For 7 crystals that contain germanium, we calculated the volume per atom and density with PET-OMat-S, using UPET, and gathered the results in the table. Mean atomic masses need no calculations of this kind, since the formula fixes them.

| crystal | structure | mean atomic mass (u) | volume per atom (Å³) | density (g/cm³) |
|---|---|---|---|---|
| MgGeSb2 | R-3m | 85.1 | 25.47 | 5.55 |
| CaAl2Ge2 | P-3m1 | 47.9 | 21.93 | 3.62 |
| Pt2Ge3 | Pnma | 121.6 | 18.19 | 11.10 |
| TaGe | P2_13 | 126.8 | 17.04 | 12.36 |
| Si5GeC2 | Cm | 29.6 | 15.49 | 3.18 |
| MnRu3Ge4 | R3 | 81.1 | 14.46 | 9.31 |
| Zn3Si2GeN6 | P31m | 34.1 | 11.16 | 5.07 |

Of all the crystals here, TaGe has the highest density (12.36 g/cm³) and Si5GeC2 the lowest (3.18 g/cm³). There is a clear tendency here for a higher mean atomic mass to come with a higher density. The trend does not hold for MgGeSb2 and MnRu3Ge4. With 85.1 u against 81.1 u, MgGeSb2 is the one whose mean atomic mass is higher, but its density is lower (5.55 g/cm³ against 9.31 g/cm³). The heavier atoms of MgGeSb2 would, on their own, make it denser than MnRu3Ge4. What turns this around is the volume per atom, 25.47 Å³ for MgGeSb2 and 14.46 Å³ for MnRu3Ge4. Density is mean atomic mass divided by that volume, so MgGeSb2 ends up the less dense of the two.